I ran PW91 calculations in SIESTA for 6 crystals that contain oxygen. The table gives their bulk modulus, band gap and Young's modulus.

```
crystal	bulk modulus (GPa)	band gap (eV)	Young's modulus (GPa)
MgO (Pm-3n)	84.58	2.9	83.2
BaCaTi2O6 (P4mm)	99.20	1.9	97.0
MgZnIn4O8 (F-43m)	135.09	1.4	147.9
SnPbO3 (cubic perovskite)	138.45	0.4	195.7
ZrGeO4 (Cmmm)	195.28	1.0	251.8
RuWO4 (Cmmm)	256.41	0.0	272.4
```

Bulk modulus and band gap mostly move in opposite directions. Where the bulk modulus is higher, the band gap is usually smaller. ZrGeO4 is one case that doesn't fit. Its bulk modulus of 195.28 GPa is higher than the 138.45 GPa of SnPbO3. Its band gap of 1.0 eV is larger than the 0.4 eV of SnPbO3. For band gap, MgO is at the top with 2.9 eV. RuWO4 is at the bottom with 0.0 eV.